# Volume per atom, formation energy and Young's modulus of crystals that contain silver

This table covers 13 crystals that contain silver. It shows volume per atom, formation energy and Young's modulus. Each value is a PET-OMAD-S result from UPET.

```
crystal     structure  volume per atom (Å³)  formation energy (eV/atom)  Young's modulus (GPa)
Ag3As        P6_3/mmc                  18.2                      0.1364                     36
CuAgPdBi         P3m1                  18.4                      0.2140                     41
ZnAgPt2        P4/mmm                  14.8                     −0.2781                    140
CdAg2SiSe4      I-42m                  25.0                     −0.3151                     42
Al3GaAg4S8         C2                  20.7                     −0.7007                     53
Cu3AgI4         P-43m                  28.1                     −0.2521                     31
MgAg2            Immm                  17.2                     −0.1838                     69
LiAg2       CdI2 type                  16.0                     −0.1011                     78
BeAg2SiS4          P1                  18.6                     −0.5421                     62
Cu2AgSn            Pm                  15.3                      0.0143                     89
MgCd3Ag4        Im-3m                  18.0                     −0.1225                     53
Ag2Bi            R-3m                  21.5                      0.1743                     54
NaAgHgTe2       P-4m2                  29.7                     −0.2553                     33
```

The highest Young's modulus belongs to ZnAgPt2 (140 GPa). The lowest Young's modulus belongs to Cu3AgI4 (31 GPa). In most cases, the volume per atom is smaller when the Young's modulus is higher. This is a tendency, not a law. Ag2Bi goes against this. Its Young's modulus is higher than that of Ag3As, 54 GPa against 36 GPa. Yet its volume per atom is larger: 21.5 Å³ against 18.2 Å³.